Table of calculated volume per atom, density and formation energy for crystals that contain silicon

The volume per atom, density and formation energy reported here for 12 crystals that contain silicon are calculated values. They were obtained with SevenNet 0.13.0, using SevenNet-l3i5+D3(BJ). The mean atomic mass is not a calculated quantity. It follows directly from the chemical formula.

| crystal | volume per atom (Å³) | density (g/cm³) | formation energy (eV/atom) | mean atomic mass (u) |
|---|---|---|---|---|
| ZrSiO4 (F-43m) | 23.9 | 2.12 | −2.923 | 30.6 |
| Zr2SiGeO8 (I-4) | 10.3 | 5.51 | −2.844 | 34.3 |
| SiO2 (Pna2_1) | 14.5 | 2.30 | −2.809 | 20.0 |
| SiO2 (P6_3/mmc) | 17.2 | 1.94 | −2.779 | 20.0 |
| SiGeO4 (P2) | 13.1 | 3.47 | −2.227 | 27.5 |
| Si5GeN8 (Cc) | 10.8 | 3.58 | −1.065 | 23.2 |
| HfPdSi (Pnma) | 15.8 | 10.96 | −1.023 | 104.3 |
| Si2GeN4 (Pm) | 11.1 | 3.96 | −0.878 | 26.4 |
| Ge2SiN4 (Pm) | 11.8 | 4.62 | −0.517 | 32.8 |
| SiPbS4 (P-4m2) | 22.8 | 4.41 | −0.242 | 60.6 |
| Si5PbC6 (P31m) | 11.2 | 5.20 | 0.050 | 35.0 |
| ZrSiC2 (P6_3mc) | 13.5 | 4.41 | 0.084 | 35.8 |

The densities and mean atomic masses in the table are broadly correlated: crystals with a higher density mostly show a higher mean atomic mass. An exception to this trend is Zr2SiGeO8: its density is higher than that of SiPbS4 (5.51 g/cm³ vs 4.41 g/cm³), yet its mean atomic mass is lower (34.3 u vs 60.6 u). The lower density of SiPbS4 compared with Zr2SiGeO8, despite its heavier atoms, is explained by its larger volume per atom, 22.8 Å³ against 10.3 Å³. Another deviation is observed for Si5GeN8 and ZrSiO4. The higher density is obtained for Si5GeN8 (3.58 g/cm³, against 2.12 g/cm³ for ZrSiO4), but the mean atomic mass of Si5GeN8, 23.2 u, is lower than the value of 30.6 u obtained for ZrSiO4. ZrSiO4 is less dense than Si5GeN8 even though its atoms are heavier on average. This follows from the volume per atom, which is 23.9 Å³ for ZrSiO4 and 10.8 Å³ for Si5GeN8. Of the crystals listed, HfPdSi has the highest density (10.96 g/cm³) and SiO2 (P6_3/mmc) the lowest density (1.94 g/cm³). The mean density amounts to 3.07 g/cm³ for the 5 crystals that contain oxygen and to 5.31 g/cm³ for all other crystals in the table.